## Density of states near the Fermi level and density for a set of crystals of three elements

The table below lists the density of states near the Fermi level and density of 13 crystals of three elements, calculated with PBEsol in GPAW.

| crystal | DOS within 0.2 eV of the Fermi level (states/eV per atom) | density (g/cm³) |
|---|---|---|
| Ti2CoCu (P4mm) | 1.0 | 6.798 |
| VCr3Si4 (R3) | 0.9 | 5.471 |
| Ni2SeS (R-3m) | 0.6 | 6.978 |
| Hf4ZnSn (C2/m) | 0.5 | 12.293 |
| SrCu2As2 (I4/mmm) | 0.4 | 6.523 |
| Zr3VC4 (Cmmm) | 0.4 | 6.615 |
| Ag2PdSn (P2_1/m) | 0.3 | 10.637 |
| InAg6Sn (P-6m2) | 0.3 | 10.196 |
| ZrHfIn6 (I4mm) | 0.3 | 9.275 |
| Al3NiAg3 (Cm) | 0.2 | 7.369 |
| HfNbGa6 (C2/m) | 0.2 | 8.895 |
| SrZn2N2 (P2/m) | 0.2 | 5.642 |
| GaBSb2 (R3m) | 0.1 | 5.873 |

When density is compared with density of states near the Fermi level, no clear pattern is found for these crystals. The highest density in the table is found for Hf4ZnSn (12.293 g/cm³), and the lowest density for VCr3Si4 (5.471 g/cm³). When only the 3 crystals that contain tin are considered, the mean density is 11.042 g/cm³. The rest average 6.944 g/cm³.